Below are 13 crystals that contain hafnium. For each, the formation energy and minimum direct gap were calculated. The calculations used SCAN in VASP.

| crystal | structure | formation energy (eV/atom) | minimum direct gap (eV) |
|---|---|---|---|
| Hf2Si3C5 | P3m1 | -0.2182 | 1.7 |
| Ba2ZrHfO6 | Fm-3m | -3.7317 | 3.9 |
| HfSiGeO6 | P2 | -2.7669 | 5.1 |
| SrHf2PbO6 | P4/mmm | -3.2755 | 3.7 |
| HfPbBi2O6 | Pmm2 | -1.8150 | 1.3 |
| ZrHfSe4 | P-4m2 | -1.1858 | 0.6 |
| Ca2HfTiO6 | P4/mmm | -3.5076 | 2.4 |
| Hf3N4 | I-43d | -1.7603 | 2.3 |
| BaHfAs2O8 | P-3m1 | -2.4521 | 4.6 |
| HfO2 | Pca2_1 | -3.9044 | 5.1 |
| BaSrHf2O6 | Fm-3m | -3.7461 | 4.2 |
| HfO2 | fluorite | -3.8352 | 4.3 |
| SrHfO3 | P4mm | -3.7325 | 4.6 |

Where the minimum direct gap is larger, the formation energy is mostly lower. HfSiGeO6 is an exception. Its minimum direct gap is larger than that of BaSrHf2O6, 5.1 eV against 4.2 eV. Yet its formation energy is higher, -2.7669 eV/atom against -3.7461 eV/atom. BaHfAs2O8 and Ba2ZrHfO6 form another exception. BaHfAs2O8 has the larger minimum direct gap, 4.6 eV against 3.9 eV. Its formation energy is nonetheless higher, -2.4521 eV/atom against -3.7317 eV/atom.